Computed minimum direct gap, ionisation energy and electron affinity of films with (010) faces that contain germanium

For 16 films with (010) faces that contain germanium we calculated the minimum direct gap, ionisation energy and electron affinity with HSE06@PBE in GPAW 26.7.0, and the table collects the results. These calculations use structures that were relaxed with a different method, r2SCAN.

| crystal | crystal structure | film | minimum direct gap (eV) | ionisation energy (eV) | electron affinity (eV) |
|---|---|---|---|---|---|
| GeSnO4(010) | Cmmm | 10.0 Å | 2.62 | 8.5 | 5.922 |
| ZrGeO4(010) | Cmmm | 10.0 Å | 2.68 | 8.1 | 5.577 |
| HfGeO4(010) | Cmmm | 9.9 Å | 2.81 | 8.2 | 5.490 |
| Ge2SnN4(010) | P2_1/m | 8.0 Å | 1.26 | 6.6 | 5.318 |
| SiGeO4(010) | Cmmm | 6.1 Å | 4.51 | 9.3 | 4.795 |
| Si2GeC5(010) | Cm | 6.0 Å | 1.28 | 5.6 | 4.458 |
| Ge2SiN4(010) | P2_1/m | 7.6 Å | 2.26 | 6.7 | 4.454 |
| GeSnTe2(010) | Cm | 10.7 Å | 0.95 | 4.9 | 3.992 |
| Ge2TeSe(010) | Cm | 12.1 Å | 1.29 | 5.1 | 3.980 |
| SiGe3(010) | Imm2 | 19.6 Å, H-capped | 0.88 | 4.4 | 3.550 |
| Si3Ge(010) | Pmc2_1 | 20.1 Å, H-capped | 1.19 | 4.7 | 3.464 |
| Si2Ge(010) | Imm2 | 11.7 Å, H-capped | 1.55 | 4.9 | 3.305 |
| GeSnN2(010) | Ima2 | 7.7 Å | 2.53 | 4.9 | 3.041 |
| SiGe(010) | Cm | 5.9 Å, H-capped | 2.12 | 5.1 | 2.947 |
| Si4GeSn(010) | Imm2 | 6.0 Å, H-capped | 1.59 | 4.5 | 2.868 |
| CsGeBr2Cl(010) | Cm | 4.0 Å | 4.34 | 6.4 | 2.071 |

If you scan the ionisation energy column, the top value belongs to SiGeO4(010) with 9.3 eV and the bottom value to SiGe3(010) with 4.4 eV. Roughly speaking, the crystals that have the larger minimum direct gap are also the ones with the higher ionisation energy, though there are exceptions. GeSnN2(010) and Ge2SnN4(010) go against the trend. GeSnN2(010) has the larger minimum direct gap of the two (2.53 eV versus 1.26 eV), but its ionisation energy of 4.9 eV is lower than the 6.6 eV we get for Ge2SnN4(010). There is a further exception when you compare Si4GeSn(010) with Si2GeC5(010). The minimum direct gap of Si4GeSn(010) is larger (1.59 eV versus 1.28 eV). Its ionisation energy is nevertheless lower, 4.5 eV against 5.6 eV for Si2GeC5(010). A quick split helps here: the 4 crystals that contain oxygen come to 8.5 eV in mean ionisation energy, the others to 5.3 eV.